### Calculated electron affinity and energy above the bulk for sheets that contain germanium

The 12 sheets that contain germanium in the following table were each treated with rVV10 in the unnamed code, and the table shows the calculated electron affinity and energy above the bulk.

| crystal | form | electron affinity (eV) | energy above the bulk (J/m²) |
|---|---|---|---|
| GeS | 5 layers | 3.679 | 0.55 |
| Ge2SeS | single layer | 3.437 | 0.51 |
| GeSe | 2 layers | 3.728 | 0.51 |
| HfTiGe2Te8 | single layer | 4.338 | 0.46 |
| GeSnF4 | single layer | 2.564 | 0.46 |
| Ge3As2P | single layer | 4.090 | 0.45 |
| PtGeSe2S2 | 2 layers | 4.961 | 0.45 |
| GeBiTe3 | 2 layers | 4.734 | 0.38 |
| Cr2SiGeSe6 | single layer | 4.876 | 0.38 |
| InGeTe3 | single layer | 4.663 | 0.37 |
| Al2Ge2Se5 | single layer | 5.258 | 0.34 |
| GeSnI2Br2 | 2 layers | 4.426 | 0.27 |

The energy above the bulk ranges from 0.27 J/m² for GeSnI2Br2 to 0.55 J/m² for GeS. If the crystals are compared in pairs, the one with the higher energy above the bulk usually has the smaller electron affinity. The trend does not hold everywhere. Compare PtGeSe2S2 and GeSnI2Br2, with an energy above the bulk of 0.45 J/m² and 0.27 J/m² respectively. Although PtGeSe2S2 has the higher energy above the bulk, its electron affinity of 4.961 eV is larger than the 4.426 eV found for GeSnI2Br2. The 3 crystals that contain sulfur have a mean energy above the bulk of 0.50 J/m², compared with 0.40 J/m² for the others.